# A table of crystals of space group P-6m2 with their minimum direct gap, effective electron mass and mean nearest-neighbour distance

Calculations with r2SCAN in the unnamed plane-wave code supply the minimum direct gap, effective electron mass and mean nearest-neighbour distance of 12 crystals of space group P-6m2, and these values make up the table below.

| crystal | minimum direct gap (eV) | electron mass (mₑ) | mean nearest-neighbour distance (Å) |
|---|---|---|---|
| LuGaIn2O6 | 2.1 | 0.24 | 2.06 |
| Sc3InN4 | 1.7 | 0.28 | 2.15 |
| HfSiO4 | 5.3 | 0.65 | 1.69 |
| InAlN2 | 1.8 | 0.16 | 2.05 |
| KCaLuH6 | 2.5 | 0.70 | 2.25 |
| La2BeAs2Te | 1.9 | 0.71 | 2.59 |
| LaLuO3 | 2.5 | 0.53 | 2.30 |
| SnSiO4 | 3.6 | 0.58 | 1.68 |
| NaBiS2 | 2.1 | 0.28 | 2.65 |
| Pb6TeSe5 | 1.2 | 0.25 | 3.03 |
| K3Na3Bi2 | 0.4 | 0.06 | 3.40 |
| GeSnO4 | 2.9 | 0.33 | 1.77 |

In most cases, the crystals whose minimum direct gap is larger are those whose mean nearest-neighbour distance is smaller. The tendency does not hold in every case. Compare LaLuO3 and InAlN2: the former has the larger minimum direct gap (2.5 eV against 1.8 eV), but its mean nearest-neighbour distance is larger (2.30 Å against 2.05 Å).

A further exception should be recorded. Of NaBiS2 and Sc3InN4, it is NaBiS2 that has the larger minimum direct gap (2.1 eV, compared with 1.7 eV for Sc3InN4). Nevertheless, its mean nearest-neighbour distance is larger, with 2.65 Å for NaBiS2 and 2.15 Å for Sc3InN4. The mean nearest-neighbour distance is largest for K3Na3Bi2, which reaches 3.40 Å, and smallest for SnSiO4, which has 1.68 Å.